## Calculated lattice parameter a, shear modulus, formation energy and bulk modulus for crystals of space group P31m that contain arsenic

Using UPET with PET-OMat-S, the lattice parameter a, shear modulus, formation energy and bulk modulus were calculated for 14 crystals of space group P31m that contain arsenic. The table below shows what came out.

| crystal | a (Å) | shear modulus (GPa) | formation energy (eV/atom) | bulk modulus (GPa) |
|---|---|---|---|---|
| B6AsP2N3 | 5.0656 | 146.47 | -0.131 | 200.1 |
| Al6AsN5 | 5.6816 | 91.33 | -1.131 | 154.7 |
| Ga6AsN5 | 5.8172 | 84.51 | -0.340 | 135.7 |
| In6AsN5 | 6.4166 | 45.08 | 0.062 | 101.2 |
| Ga6As3PN2 | 6.4696 | 46.66 | -0.193 | 80.6 |
| Ga5InAs3P3 | 6.9662 | 37.94 | -0.323 | 62.4 |
| AlGa2In3As3P3 | 7.1404 | 31.85 | -0.274 | 58.8 |
| Al3In3SbAs2P3 | 7.2094 | 30.65 | -0.276 | 57.6 |
| GaIn5As3P3 | 7.3296 | 29.15 | -0.235 | 53.9 |
| Ga6Sb3AsP2 | 7.2186 | 31.36 | -0.199 | 53.5 |
| AlGa2In3As6 | 7.2950 | 29.52 | -0.276 | 51.5 |
| Al2GaIn3Sb3As3 | 7.5647 | 21.75 | -0.149 | 44.4 |
| Ca6As3BrCl2 | 7.6127 | 8.42 | -1.658 | 32.4 |
| Cd2BiAsSe6 | 6.6910 | 6.25 | -0.179 | 25.2 |

The lattice parameter a spans a range from 5.0656 Å for B6AsP2N3 up to 7.6127 Å for Ca6As3BrCl2. These are the smallest and largest values in the table. Comparing any two crystals in the table, the one with the larger lattice parameter a will usually have the lower shear modulus. This is a general pattern rather than a rule without exceptions. Ga6Sb3AsP2 does not follow this pattern. Its lattice parameter a of 7.2186 Å is larger than the 6.6910 Å of Cd2BiAsSe6, yet its shear modulus, 31.36 GPa, is higher than that of Cd2BiAsSe6 (6.25 GPa).